The table lists the band gap, formation energy and volume per atom of 11 crystals that contain cadmium, calculated with rSCAN in VASP.

| crystal | band gap (eV) | formation energy (eV/atom) | volume per atom (Å³) |
|---|---|---|---|
| Cd3Ag2Sn (C2/m) | 0.00 | 0.0487 | 20.74 |
| CdPbTe2 (P3m1) | 1.03 | -0.3951 | 41.04 |
| CdSe2 (Pa-3) | 1.00 | -0.4500 | 24.90 |
| Na2Cd3Te4 (P-43m) | 1.31 | -0.6903 | 34.57 |
| CdPt3O6 (Cmmm) | 0.38 | -0.8653 | 11.79 |
| Mg2Cd2SeS3 (Amm2) | 2.14 | -1.1898 | 24.75 |
| Mg2ZnCdSeS3 (Amm2) | 2.10 | -1.2010 | 23.24 |
| RbCdBr3 (cubic perovskite) | 1.42 | -1.5002 | 33.43 |
| RbCdBr3 (P6_3/mmc) | 3.39 | -1.5189 | 33.95 |
| RbCdBr3 (P6_3mc) | 3.39 | -1.5189 | 33.96 |
| CdSiO3 (R-3c) | 3.28 | -2.1364 | 9.19 |

Of all entries, CdPbTe2 has the largest volume per atom, at 41.04 Å³, and CdSiO3 the smallest, at 9.19 Å³. In this table, volume per atom and band gap show no clear relation.

Compare Na2Cd3Te4 and RbCdBr3 (P6_3mc). Their volumes per atom are close, 34.57 Å³ and 33.96 Å³, yet their band gaps are 1.31 eV and 3.39 eV. For the 3 crystals that contain bromine, the mean volume per atom is 33.78 Å³, compared with 23.78 Å³ for all other entries.